Below you will find 7 crystals that contain sulfur, each with its mean nearest-neighbour distance, Fermi velocity, c-axis Drude plasma energy and phonon-limited resistivity at 300 K. These numbers were calculated, not measured: the method is r2SCAN, and the program is the unnamed code.

| crystal | structure | mean nearest-neighbour distance (Å) | mean Fermi velocity (×10⁵ m/s) | c-axis Drude plasma energy (eV) | resistivity from phonons at 300 K (μΩ cm) |
|---|---|---|---|---|---|
| Sc2GeS | R-3m | 2.690 | 5.159 | 2.5 | 26 |
| Sc2AsS | R-3m | 2.672 | 6.306 | 5.1 | 19 |
| ZrS | NiAs type | 2.643 | 3.868 | 3.7 | 38 |
| Sc2SeS | R-3m | 2.619 | 4.110 | 2.5 | 48 |
| NbS | WC type | 2.525 | 5.712 | 7.2 | 19 |
| TiS | NiAs type | 2.476 | 2.705 | 3.3 | 52 |
| VS | WC type | 2.377 | 3.534 | 5.4 | 16 |

Crystals with a higher c-axis Drude plasma energy mostly have a lower phonon-limited resistivity at 300 K. Here is one case that does not fit: the c-axis Drude plasma energy is 3.3 eV for TiS and 2.5 eV for Sc2GeS, while the phonon-limited resistivity at 300 K is 52 μΩ cm for TiS and 26 μΩ cm for Sc2GeS, so TiS has the higher phonon-limited resistivity at 300 K of the two. Of all the crystals in the table, TiS has the highest phonon-limited resistivity at 300 K, 52 μΩ cm, and VS has the lowest, 16 μΩ cm.